This table collects 7 crystals that contain scandium together with their basal-plane product of resistivity and mean free path and density of states near the Fermi level. The values come from calculations with r2SCAN, run in the unnamed plane-wave code.

\begin{tabular}{lrr}
\hline
crystal & basal-plane product of resistivity and mean free path (×10⁻¹⁶ Ω m²) & DOS within 0.2 eV of the Fermi level (states/eV per atom) \\
\hline
ScTa5 (P-62m) & 22.36 & 1.085 \\
Sc2N (I4\_1/amd) & 19.79 & 0.935 \\
ScHfAl (P4/nmm) & 16.33 & 0.846 \\
ScTiSi (P4/nmm) & 16.10 & 0.759 \\
Y2Sc2O (P4/mmm) & 15.65 & 1.034 \\
Sc2GaAg (P4/mmm) & 12.41 & 0.765 \\
Sc2Co (I4/mcm) & 10.46 & 1.092 \\
\hline
\end{tabular}

The density of states near the Fermi level runs from 0.759 states/eV per atom for ScTiSi up to 1.092 states/eV per atom for Sc2Co. The basal-plane product of resistivity and mean free path does not follow the density of states near the Fermi level in any clear way for these crystals. A similar density of states near the Fermi level does not mean a similar basal-plane product of resistivity and mean free path: ScTa5 and Sc2Co have 1.085 states/eV per atom and 1.092 states/eV per atom, but 22.36 ×10⁻¹⁶ Ω m² and 10.46 ×10⁻¹⁶ Ω m².